**Table of computed electron affinity, band gap and ionisation energy for films with (100) faces**

This table collects the calculated electron affinity, band gap and ionisation energy of 14 films with (100) faces. SIESTA 5.4.2 serves for all calculations, which use vdW-DF-cx. The crystal structures come from a prior relaxation with PBEsol.

```
crystal	crystal structure	film	electron affinity (eV)	band gap (eV)	ionisation energy (eV)
Ga3AsP2(100)	Cmc2_1	17.5 Å	3.7	1.27	5.0
LiAgSe(100)	P2_1	12.3 Å	3.6	1.44	5.0
MgTaNbO6(100)	P-42_1m	7.1 Å	5.1	2.71	7.8
NaNiO2(100)	C2/m	5.0 Å	6.1	0.23	6.3
Zn4CdSe5(100)	I-4m2	8.1 Å	3.7	1.96	5.6
AlIn4As3P2(100)	I-4m2	4.2 Å	3.5	1.70	5.2
NaZnAs(100)	P4/nmm	8.2 Å	3.0	0.41	3.4
Sr4BiSb(100)	I4mm	5.0 Å	0.5	0.27	0.8
La2Si3N4O3(100)	P-42_1m	11.7 Å	2.0	1.93	4.0
TaPO5(100)	P4/nmm	9.7 Å	5.0	2.47	7.5
NbAlO4(100)	C2/m	11.6 Å	4.4	3.26	7.7
HfO2(100)	P4_2/nmc	8.9 Å	1.7	3.36	5.1
SnPb4Se5(100)	I4/mmm	8.6 Å	3.7	0.81	4.5
ZrO2(100)	Pca2_1	5.3 Å	3.4	3.73	7.1
```

With 7.8 eV, MgTaNbO6(100) reaches the highest ionisation energy of the set. Sr4BiSb(100) marks the other end with 0.8 eV. A higher ionisation energy mostly goes with a larger electron affinity in this set. Compared with Ga3AsP2(100), ZrO2(100) has a higher ionisation energy (7.1 eV against 5.0 eV), yet a smaller electron affinity (3.4 eV against 3.7 eV), contrary to the trend.